**Table of Young's modulus, volume per atom and bulk modulus for crystals of space group Cm that contain phosphorus**

For 17 crystals of space group Cm that contain phosphorus, the table gives the Young's modulus, volume per atom and bulk modulus as calculated with PET-OMat-S+D3(BJ) in UPET.

| crystal | Young's modulus (GPa) | volume per atom (Å³) | bulk modulus (GPa) |
|---|---|---|---|
| Al5As4P | 102.5 | 22.23 | 75.4 |
| SiGe5P6 | 87.5 | 19.32 | 45.6 |
| Al3In5Sb4As2P2 | 66.3 | 28.45 | 54.0 |
| AlInSbP | 76.2 | 26.93 | 58.9 |
| AlGa5As2P4 | 115.4 | 21.03 | 77.1 |
| AlGa2P2N | 149.8 | 16.77 | 100.0 |
| AlGa4As4P | 102.0 | 22.32 | 69.9 |
| AlGaIn3AsP4 | 90.3 | 23.73 | 69.2 |
| Al3Ga2InP6 | 112.4 | 21.00 | 81.5 |
| GaAsP2 | 97.7 | 18.97 | 55.1 |
| Al5In3Sb4As2P2 | 72.2 | 27.00 | 58.0 |
| Al4In8SbAsP10 | 85.5 | 24.46 | 67.3 |
| AlGaInP3 | 103.7 | 21.87 | 77.0 |
| AlGaIn4As3P3 | 80.0 | 25.08 | 63.0 |
| GaIn4Sb2P3 | 67.8 | 27.73 | 53.5 |
| In4B3P7 | 127.4 | 18.37 | 90.8 |
| SbPN2Cl4 | 15.1 | 24.73 | 8.8 |

The volume per atom is largest for Al3In5Sb4As2P2 and smallest for AlGa2P2N: 28.45 Å³ against 16.77 Å³. The volume per atom and the Young's modulus mostly move in opposite directions in this table. Al5As4P and SiGe5P6 break the tendency. The volume per atom is larger for Al5As4P (22.23 Å³, against 19.32 Å³), while the Young's modulus is higher for Al5As4P (102.5 GPa, against 87.5 GPa). The volume per atom hardly separates AlGaIn4As3P3 (25.08 Å³) from SbPN2Cl4 (24.73 Å³), but the Young's modulus does, with 80.0 GPa against 15.1 GPa.